In this exercise we look at 9 crystals with the rutile structure. For each one, the band gap and lattice parameter a were calculated with rev-vdW-DF2, using VASP.

| crystal | band gap (eV) | a (Å) |
|---|---|---|
| SiSe2 | 0.000 | 5.978 |
| WO2 | 0.000 | 4.985 |
| CuO2 | 0.000 | 4.394 |
| IrO2 | 0.000 | 4.512 |
| TiH2 | 0.000 | 3.972 |
| TeI2 | 0.513 | 8.321 |
| SnO2 | 0.775 | 4.795 |
| SrBr2 | 4.263 | 7.074 |
| SiO2 | 5.292 | 4.205 |

In this set of crystals, knowing the lattice parameter a tells us little about the band gap. If we pick out the 5 crystals that contain oxygen, their mean lattice parameter a is 4.578 Å, compared with 6.336 Å for the remaining ones. Reading down the lattice parameter a column, TeI2 has the largest value at 8.321 Å, and TiH2 has the smallest at 3.972 Å.